**Films with (11-20) faces compared by ionisation energy, band gap and electron affinity**

For 12 films with (11-20) faces, ionisation energy, band gap and electron affinity were calculated with r2SCAN+D4 in the unnamed plane-wave code and are tabulated below. The calculations use structures previously relaxed with r2SCAN.

| crystal | crystal structure | film | ionisation energy (eV) | band gap (eV) | electron affinity (eV) |
|---|---|---|---|---|---|
| GaInBiAs(11-20) | R3m | 6.6 Å | 4.7 | 0.4 | 4.28 |
| Cd3SeS2(11-20) | P-3m1 | 7.7 Å | 5.4 | 0.6 | 4.74 |
| GaInAs2(11-20) | R3m | 12.5 Å | 5.1 | 1.1 | 4.05 |
| Al2In2P3N(11-20) | P3m1 | 7.7 Å | 5.6 | 1.5 | 4.15 |
| ZnHgTeSe(11-20) | P3m1 | 6.4 Å | 5.6 | 1.8 | 3.80 |
| HgZnTe2(11-20) | R3m | 4.4 Å | 5.4 | 1.9 | 3.53 |
| MgS2(11-20) | R-3m | 4.0 Å | 5.9 | 2.1 | 3.82 |
| Zn2BeSe2S(11-20) | P3m1 | 5.7 Å | 6.2 | 2.6 | 3.62 |
| ZnSe(11-20) | wurtzite | 8.1 Å | 6.1 | 2.7 | 3.45 |
| CaSb2O6(11-20) | P-31m | 5.3 Å | 7.2 | 2.9 | 4.33 |
| Be4CdSe2S3(11-20) | R3m | 5.4 Å | 6.4 | 2.9 | 3.49 |
| MgZnSe2(11-20) | P3m1 | 6.2 Å | 6.2 | 3.1 | 3.16 |

The electron affinity is largest for Cd3SeS2(11-20), at 4.74 eV, and smallest for MgZnSe2(11-20), at 3.16 eV. Where the band gap is larger, the electron affinity is usually smaller. An exception is CaSb2O6(11-20): its band gap is larger than that of ZnHgTeSe(11-20) (2.9 eV against 1.8 eV), yet its electron affinity is larger (4.33 eV against 3.80 eV). A mean electron affinity of 3.51 eV holds for the 5 crystals that contain zinc, compared with 4.12 eV for the others.